# Calculated density and mean nearest-neighbour distance of crystals of space group P3m1 that contain tin

Using tblite 0.8.0 at the GFN1-xTB level, we obtain the density and mean nearest-neighbour distance of 9 crystals of space group P3m1 that contain tin, listed in the table. Unlike the other columns, the mean atomic mass results from the formula alone.

| crystal | mean atomic mass (u) | density (g/cm³) | mean nearest-neighbour distance (Å) |
|---|---|---|---|
| Si2Ge9Sn | 69 | 4.68 | 2.4962 |
| Ge3Sn | 84 | 5.34 | 2.5219 |
| Ge4SnC3 | 56 | 5.78 | 1.9797 |
| Si7Sn5 | 66 | 4.19 | 2.5025 |
| Si5Sn7 | 81 | 4.77 | 2.5972 |
| Si6Ge3Sn2C5 | 43 | 4.61 | 2.0651 |
| Ge6SnC | 71 | 5.39 | 2.3180 |
| Si4GeSnC2 | 41 | 3.93 | 2.0919 |
| Ge7SnC4 | 56 | 5.67 | 2.1174 |

In most cases a larger mean nearest-neighbour distance comes with a higher mean atomic mass. A comparison of Si7Sn5 and Ge6SnC runs against this tendency. Si7Sn5 has the larger mean nearest-neighbour distance of the two (2.5025 Å against 2.3180 Å), while its mean atomic mass (66 u) is lower than that of Ge6SnC (71 u). Ge3Sn and Si7Sn5 have nearly the same mean nearest-neighbour distance (2.5219 Å and 2.5025 Å), but clearly different values of the mean atomic mass (84 u and 66 u). Si5Sn7 has the largest mean nearest-neighbour distance in the table (2.5972 Å), and Ge4SnC3 has the smallest mean nearest-neighbour distance (1.9797 Å).